I ran PBE+D2 calculations in Quantum ESPRESSO 7.5 for 9 crystals that contain copper. The table gives their density of states near the Fermi level and Fermi velocity. The crystal structures had been relaxed beforehand with PBEsol, a different method from the one used here.

```
crystal   structure  DOS within 0.2 eV of the Fermi level (states/eV per atom)  mean Fermi velocity (×10⁵ m/s)
Al2CuRu      P4/mmm                                                       0.30                             6.6
Cu3Pd    Cu3Au type                                                       0.38                             7.0
CuAgN         P-6m2                                                       0.40                             5.3
CuO        P4_2/mmc                                                       0.55                             3.0
CoCu2     CdI2 type                                                       0.76                             4.0
Nb2CuRu      P4/mmm                                                       0.79                             3.3
Ti2CuRu      P4/mmm                                                       0.95                             2.7
CoNi2Cu         R3m                                                       1.00                             3.1
Ni2CuRu         R3m                                                       1.28                             2.6
```

Cu3Pd has the highest Fermi velocity in the table, at 7.0 ×10⁵ m/s. Ni2CuRu has the lowest, at 2.6 ×10⁵ m/s. Crystals with a higher Fermi velocity mostly have a lower density of states near the Fermi level. It is a tendency, not a strict rule. Nb2CuRu is one case that doesn't fit. Its Fermi velocity of 3.3 ×10⁵ m/s is higher than the 3.0 ×10⁵ m/s of CuO. Its density of states near the Fermi level of 0.79 states/eV per atom is higher than the 0.55 states/eV per atom of CuO.